## Volume per atom and density of crystals of the NiAs type that contain phosphorus

Calculated values of volume per atom and density for 6 crystals of the NiAs type that contain phosphorus follow. Method: PBEsol, program: VASP 6.6.1.

```
crystal  volume per atom (Å³)  density (g/cm³)
LaP                     27.48              5.1
InP                     20.68              5.9
AlP                     15.89              3.0
NbP                     15.74              6.5
TaP                     15.40             11.4
FeP                     11.54              6.2
```

The volume per atom ranges from 11.54 Å³ for FeP to 27.48 Å³ for LaP. Crystals with a larger volume per atom mostly have a lower density. LaP and AlP go against this: LaP has the larger volume per atom (27.48 Å³ against 15.89 Å³), yet its density is higher, 5.1 g/cm³ against 3.0 g/cm³. Although the atoms of LaP take up more room than those of AlP, LaP is denser. Its atoms are heavier on average, at 84.9 u against 29.0 u, and this is enough to explain the difference, since density is mean atomic mass divided by volume per atom. With volumes per atom of 15.89 Å³ and 15.74 Å³, AlP and NbP are almost equal in volume per atom, while their densities of 3.0 g/cm³ and 6.5 g/cm³ differ clearly.